Calculations with PBEsol in VASP 6.6.1 provided the maximum gap near the Fermi level and outward shift of the neighbours of the 9 point defects in crystals that contain titanium collected in the following table.

| crystal | crystal structure | defect | max. gap near the Fermi level (eV) | mean outward shift of neighbours (Å) |
|---|---|---|---|---|
| La2Ti2SiO9 | C2/m | Si-on-Ti antisite (site 1 of 2), cell of 28 atoms | 2.9 | -0.1 |
| ZrHf2TiO8 | Pm | Hf vacancy (site 2 of 2), cell of 23 atoms | 2.6 | 0.1 |
| Li2TiO3 | C2/c | Li-on-Ti antisite, cell of 36 atoms | 2.5 | 0.1 |
| ZrTiO4 | Pmc2_1 | O vacancy (next to 2 Zr), cell of 23 atoms | 2.5 | -0.1 |
| ZrHfTi2O8 | I-4 | O vacancy (site 2 of 2), cell of 23 atoms | 2.4 | -0.1 |
| SrTiO3 | I4/mcm | Sr vacancy, cell of 39 atoms | 1.9 | 0.1 |
| TiSnPb2O6 | Amm2 | O vacancy (site 4 of 5), cell of 29 atoms | 1.6 | -0.3 |
| TiSn3O8 | Cmmm | Sn vacancy (site 1 of 2), cell of 23 atoms | 1.6 | 0.2 |
| TiCoCuO4 | Imma | Co-on-Ti antisite, cell of 28 atoms | 0.4 | -0.1 |

- The outward shift of the neighbours does not follow the maximum gap near the Fermi level in any recognizable way across the crystals listed.
- The 3 crystals that contain zirconium have a mean maximum gap near the Fermi level of 2.5 eV, while the remaining crystals have a mean of 1.8 eV.
- Among the crystals in the table, the Si-on-Ti antisite in La2Ti2SiO9 has the largest maximum gap near the Fermi level, at 2.9 eV, and the Co-on-Ti antisite in TiCoCuO4 has the smallest maximum gap near the Fermi level, at 0.4 eV.